The volume per atom and net spin moment per atom of crystals of space group P6_3/m

For 7 crystals of space group P6_3/m I calculated the volume per atom and net spin moment per atom with PBE, running the calculations in VASP 6.6.1. The results are in the table that follows.

\begin{tabular}{lrr}
\hline
crystal & volume per atom (Å³) & net moment per atom (μB) \\
\hline
SmH3O3 & 9.48 & 0.71 \\
TlFe3Se3 & 20.79 & 0.87 \\
ZrCo3B4 & 9.22 & 0.00 \\
TlFe3Te3 & 23.54 & 0.88 \\
Mn3Cu7Sb3 & 15.08 & 0.00 \\
TlFe3S3 & 19.13 & 0.86 \\
HfCo3B4 & 9.12 & 0.00 \\
\hline
\end{tabular}

For TlFe3S3 0.86 μB, TlFe3Se3 0.87 μB, TlFe3Te3 0.88 μB, where one element is replaced by the next heavier member of its group, the net spin moment per atom goes up every time. As a tendency, the net spin moment per atom and the volume per atom rise together in this table.

The tendency does not hold for SmH3O3 and Mn3Cu7Sb3. The net spin moment per atom of SmH3O3 is 0.71 μB and that of Mn3Cu7Sb3 is 0.00 μB, but the volume per atom of SmH3O3, 9.48 Å³, is smaller than the 15.08 Å³ of Mn3Cu7Sb3. The 3 crystals that contain thallium have a mean net spin moment per atom of 0.87 μB, the others one of 0.18 μB.